Crystals of space group P3m1 that contain nitrogen: bulk modulus and maximum zone-centre phonon frequency without LO shift

For 10 crystals of space group P3m1 that contain nitrogen, the bulk modulus and maximum zone-centre phonon frequency without LO shift below were calculated with PET-OMAD-S using UPET 0.3.1.

```
crystal,bulk modulus (GPa),"max. phonon at Γ, no LO shift (cm⁻¹)"
B3AsPN,177,954.20
Al6PN5,160,813.52
HfWCN,286,722.56
NbMoCN,317,703.80
TaNb4CN4,293,663.15
Al3AsPN,91,658.48
Ga3AsPN,89,550.57
GaInAsN,88,529.31
TlAu3IN,25,500.12
In3AsPN,72,482.02
```

Crystals with a higher bulk modulus mostly have a higher maximum zone-centre phonon frequency without LO shift. Against this, NbMoCN has a higher bulk modulus than B3AsPN (317 GPa against 177 GPa) but a lower maximum zone-centre phonon frequency without LO shift (703.80 cm⁻¹ against 954.20 cm⁻¹). Calculations of this kind do not show whether all of these crystals can be made. Some exist only on paper.